**Calculated values of density of states near the Fermi level, density and volume per atom: crystals that contain nickel**

The following values of density of states near the Fermi level, density and volume per atom for 11 crystals that contain nickel are calculated, not measured. The calculations used TPSS as implemented in VASP 6.6.1. The mean atomic mass column is derived from the formula, not from the calculations.

| crystal | mean atomic mass (u) | DOS within 0.2 eV of the Fermi level (states/eV per atom) | density (g/cm³) | volume per atom (Å³) |
|---|---|---|---|---|
| MnNiPdPt (Pmmm) | 104 | 0.783 | 12.7 | 13.56 |
| CoNi4PdPt2 (Pmmm) | 99 | 1.281 | 13.2 | 12.44 |
| MnCoNiPt (Pmmm) | 92 | 1.218 | 12.4 | 12.29 |
| NiSb (zinc blende) | 90 | 0.816 | 6.6 | 22.66 |
| TaNi3 (I4/mmm) | 89 | 0.375 | 12.3 | 12.05 |
| MnGaNi2 (I4/mmm) | 61 | 0.420 | 8.5 | 11.76 |
| CoNiSiGe (P2_1) | 55 | 0.435 | 7.9 | 11.47 |
| CoNiIrSi6 (I4mm) | 53 | 0.283 | 6.5 | 13.58 |
| MnNiP (P-62m) | 48 | 0.597 | 7.2 | 11.12 |
| NiSi (Pmmn) | 43 | 0.272 | 6.4 | 11.29 |
| FeCo2NiB2 (Fmm2) | 42 | 0.947 | 8.1 | 8.65 |

The volume per atom ranges from 8.65 Å³ for FeCo2NiB2 to 22.66 Å³ for NiSb. The mean atomic mass and the volume per atom tend to go up and down together across the table. CoNiIrSi6 does not follow this pattern: its volume per atom is larger than that of MnCoNiPt (13.58 Å³ against 12.29 Å³), yet its mean atomic mass is lower (53 u against 92 u). Comparing NiSb with MnNiPdPt gives a further exception. Although the volume per atom is larger for NiSb (22.66 Å³) than for MnNiPdPt (13.56 Å³), the mean atomic mass of NiSb (90 u) is lower than that of MnNiPdPt (104 u). MnNiPdPt and CoNiIrSi6 have almost the same volume per atom (13.56 Å³ and 13.58 Å³) but clearly different values of mean atomic mass (104 u and 53 u).